# Crystals of space group Pmm2 that contain indium: band gap, density and mean nearest-neighbour distance

Below you'll find 7 crystals of space group Pmm2 that contain indium with their band gap, density and mean nearest-neighbour distance. These are calculated values. The method was PBE, run in GPAW 26.7.0.

| crystal | band gap (eV) | density (g/cm³) | mean nearest-neighbour distance (Å) |
|---|---|---|---|
| Al3InAs2P2 | 1.2 | 3.60 | 2.4480 |
| Al2In2As3P | 0.7 | 4.39 | 2.4978 |
| Al2In2Sb3P | 0.3 | 4.67 | 2.6037 |
| NaInSO | 0.2 | 3.63 | 2.2723 |
| Lu2Zn3In3 | 0.0 | 8.76 | 2.9389 |
| Lu2Al3In3 | 0.0 | 7.55 | 2.9882 |
| Al2In2Bi3P | 0.0 | 5.99 | 2.6524 |

Band gap and density mostly move in opposite directions. Where the band gap is larger, the density is usually lower. Al2In2As3P is one case that doesn't fit. Its band gap of 0.7 eV is larger than the 0.2 eV of NaInSO. Its density of 4.39 g/cm³ is higher than the 3.63 g/cm³ of NaInSO. In the series Al2In2As3P 0.7 eV, Al2In2Sb3P 0.3 eV, Al2In2Bi3P 0.0 eV, one element moves down its group. Each step lowers the band gap. Keep in mind that PBE usually overestimates volumes slightly. That makes the densities slightly too low. Calculations like these do not show whether all of these crystals can be made. Some of them exist only on paper.